Calculated work function and density of states near the Fermi level for single layers

Listed below are the work function and density of states near the Fermi level of 9 single layers, as calculated with vdW-DF-cx in SIESTA 5.4.2. The atomic positions and cell shapes were relaxed with PBE+D3(BJ) first.

| crystal | work function (eV) | DOS within 0.2 eV of the Fermi level (states/eV per atom) |
|---|---|---|
| ZrSnSe4 | 5.881 | 0.2 |
| VSnSe4 | 5.435 | 0.5 |
| Ta2PdSe6 | 5.269 | 0.1 |
| TaNb2Se6 | 5.132 | 0.6 |
| HfVTe4 | 4.883 | 0.5 |
| WMo3Te7Se | 4.490 | 0.3 |
| WMoTe4 | 4.484 | 0.2 |
| CuTe | 4.411 | 0.3 |
| PdBi2 | 3.623 | 0.4 |

TaNb2Se6 has the highest density of states near the Fermi level of all entries (0.6 states/eV per atom), while Ta2PdSe6 has the lowest (0.1 states/eV per atom). The work function does not follow the density of states near the Fermi level in any clear way in this set.